The table lists the mean nearest-neighbour distance, density and band gap of 13 crystals of space group I4_1/amd, calculated with r2SCAN in the unnamed plane-wave code. The mean atomic mass needed no calculation beyond the formula.

| crystal | mean nearest-neighbour distance (Å) | density (g/cm³) | mean atomic mass (u) | band gap (eV) |
|---|---|---|---|---|
| Cu3O4 | 1.86 | 5.82 | 36.38 | 0.000 |
| BaAg2O2 | 2.18 | 6.90 | 77.01 | 2.167 |
| LiSbSe2 | 2.83 | 5.16 | 71.66 | 0.000 |
| NbAl | 2.78 | 5.93 | 59.94 | 0.000 |
| LiAlO2 | 1.89 | 3.53 | 16.48 | 7.122 |
| ScVO4 | 1.77 | 3.78 | 26.65 | 3.017 |
| SrAg2O2 | 2.16 | 6.68 | 67.07 | 1.792 |
| BiVO4 | 1.83 | 6.26 | 53.99 | 2.866 |
| LiAg | 2.81 | 5.94 | 57.41 | 0.000 |
| LaSi2 | 2.60 | 4.94 | 65.03 | 0.000 |
| Mn3O4 | 1.95 | 4.80 | 32.69 | 0.696 |
| SiGeO4 | 1.66 | 4.94 | 27.45 | 3.109 |
| CaAg2O2 | 2.13 | 6.23 | 57.56 | 1.655 |

A higher mean atomic mass tended to go with a higher density. One exception was LiSbSe2: its mean atomic mass was higher than that of BiVO4 (71.66 u against 53.99 u), yet its density was lower (5.16 g/cm³ against 6.26 g/cm³). The volume per atom was 23.05 Å³ for LiSbSe2 and 14.32 Å³ for BiVO4. That difference explained why LiSbSe2 was the less dense one even though its atoms were heavier. For CaAg2O2 6.23 g/cm³, SrAg2O2 6.68 g/cm³, BaAg2O2 6.90 g/cm³, the density went up with each step down the group. Averaged over the 4 crystals that contain silver, the density was 6.44 g/cm³, compared with 5.02 g/cm³ for the others.